Below are mean nearest-neighbour distance, density and formation energy of 9 crystals that contain tellurium. None of the values is measured. They were computed in VASP with r2SCAN. Mean atomic mass is derived from the formula. It is not an output of the calculations.

```
crystal            mean atomic mass (u)  mean nearest-neighbour distance (Å)  density (g/cm³)  formation energy (eV/atom)
AgTe3 (Im-3m)                     122.7                                3.056              7.1                        0.00
Cu2HgGeTe4 (Aem2)                 113.8                                2.589              6.5                       -0.10
Fe2Te3Se (Pm)                      95.6                                2.492              7.9                       -0.11
Rh3Pb2Te2 (R-3m)                  139.8                                2.698             10.5                       -0.24
ZnHg2Te3 (P3m1)                   141.6                                2.747              7.1                       -0.30
Be5HgTe6 (Cm)                      84.3                                2.476              5.7                       -0.39
Zn2Cd3Te5 (R3m)                   110.6                                2.734              5.6                       -0.54
Zn5Te4S (R3m)                      86.9                                2.549              5.4                       -0.60
Cd4TeSe3 (Cm)                     101.8                                2.676              5.6                       -0.69
```

At the top of the formation energy range is AgTe3, with 0.00 eV/atom. At the bottom is Cd4TeSe3, with -0.69 eV/atom. Sorting by density roughly sorts by formation energy too. The crystals with a higher density mostly show a higher formation energy.

Rh3Pb2Te2 and AgTe3 form an exception. Rh3Pb2Te2 has a higher density (10.5 g/cm³ against 7.1 g/cm³). Its formation energy is lower all the same (-0.24 eV/atom against 0.00 eV/atom). The 3 crystals that contain zinc have a mean formation energy of -0.48 eV/atom. The others average -0.26 eV/atom.